# Ionisation energy, minimum direct gap and electron affinity across a set of films that contain selenium

The table below lists the ionisation energy, minimum direct gap and electron affinity of 7 films that contain selenium, all calculated with optB86b-vdW in VASP 6.6.1. We did not relax the structures again, since they had already been relaxed with PBE.

```
crystal              crystal structure                     film  ionisation energy (eV)  minimum direct gap (eV)  electron affinity (eV)
Li5Ga5Te8Se2(11-20)                  –  11 Å, Se at the surface                     5.3                      0.7                     4.7
Cd2SeS(11-20)                     R-3m                    8.0 Å                     5.3                      0.2                     5.2
BiSbSe3(100)                      Pnma                   17.4 Å                     5.5                      1.1                     4.6
Sc2GeTe3Se(100)                   Imm2                   14.5 Å                     4.9                      0.7                     4.4
In2CdSe4(101)                    I-42m                    5.3 Å                     5.9                      1.2                     4.7
Bi2Se3(100)                       Pnma                   17.5 Å                     5.5                      1.0                     4.6
GaCuSe2(110)                     I-42d                   10.1 Å                     5.3                      0.9                     4.5
```

Crystals with a larger minimum direct gap mostly have a higher ionisation energy as well, although this is a tendency rather than a strict rule. The tendency does not hold for Sc2GeTe3Se(100) and Cd2SeS(11-20). The minimum direct gap of Sc2GeTe3Se(100) is larger, 0.7 eV against 0.2 eV, but its ionisation energy, 4.9 eV, is lower than that of Cd2SeS(11-20), 5.3 eV. Of the crystals in the table, In2CdSe4(101) has the largest minimum direct gap, 1.2 eV, and Cd2SeS(11-20) has the smallest, 0.2 eV.